Summary of effective hole mass and band gap in crystals that contain gallium

Below are effective hole mass and band gap of 16 crystals that contain gallium, all computed with r2SCAN+rVV10 using VASP. Prior to these runs, each structure was relaxed with PBEsol.

| crystal | hole mass (mₑ) | band gap (eV) |
|---|---|---|
| NbGaO4 (I-4m2) | 1.237 | 2.2 |
| Mg4Ga2O7 (P6_3/mmc) | 2.654 | 3.1 |
| Ga3InP4 (R3m) | 0.262 | 1.5 |
| GaInB2N4 (P3m1) | 0.590 | 0.8 |
| GaAgTe2 (I-42d) | 0.154 | 0.7 |
| AlGa5N6 (P3m1) | 0.550 | 2.6 |
| LuGa2BiO6 (P-3m1) | 1.540 | 2.0 |
| AlGa5As6 (P3m1) | 0.162 | 1.0 |
| AlGa3In2P6 (Cm) | 0.251 | 1.7 |
| YGaN2 (R-3m) | 0.734 | 2.0 |
| Sc2GaInS6 (Cm) | 0.737 | 1.8 |
| AlGa3AsP3 (Cm) | 0.230 | 1.7 |
| Al2Ga3N5 (Cm) | 0.514 | 3.0 |
| AlGa2AsP2 (P3m1) | 0.252 | 1.7 |
| Al2GaBAs4 (P-42m) | 0.209 | 0.7 |
| AlGa5P6 (P3m1) | 0.303 | 1.7 |

- Broadly, a crystal with a larger effective hole mass also has a larger band gap.
- Compared with AlGa3In2P6, GaInB2N4 has a larger effective hole mass (0.590 mₑ, 0.251 mₑ) and still a smaller band gap (0.8 eV, 1.7 eV).
- In a further exception, the effective hole mass of Sc2GaInS6 is larger than that of Al2Ga3N5, 0.737 mₑ against 0.514 mₑ, while its band gap is smaller, 1.8 eV against 3.0 eV.
- Of all entries, Mg4Ga2O7 has the largest effective hole mass, at 2.654 mₑ, and GaAgTe2 the smallest, at 0.154 mₑ.